### Calculated Fermi velocity and density for crystals of three elements

PBEsol calculations in Quantum ESPRESSO 7.5 supplied the Fermi velocity and density of the 8 crystals of three elements in the following table.

| crystal | structure | mean Fermi velocity (×10⁵ m/s) | density (g/cm³) |
|---|---|---|---|
| LiCdAg2 | P4/mmm | 10.3 | 8.4 |
| TiTaNb2 | Pmmm | 4.1 | 10.0 |
| TiRu2Ge | P4/mmm | 3.3 | 9.7 |
| MnCoPt2 | P3m1 | 2.9 | 15.4 |
| FeCo2Pt | P-6m2 | 2.6 | 12.7 |
| ZnCo2Ge | Heusler | 2.6 | 9.4 |
| HfWN2 | P3m1 | 2.3 | 12.6 |
| AlCo2Ag | Heusler | 2.1 | 8.4 |

No clear relation between the density and the Fermi velocity appears in this table. Dividing the table by whether the crystals contain cobalt gives a mean Fermi velocity of 2.5 ×10⁵ m/s for the 4 that do and 5.0 ×10⁵ m/s for those that do not.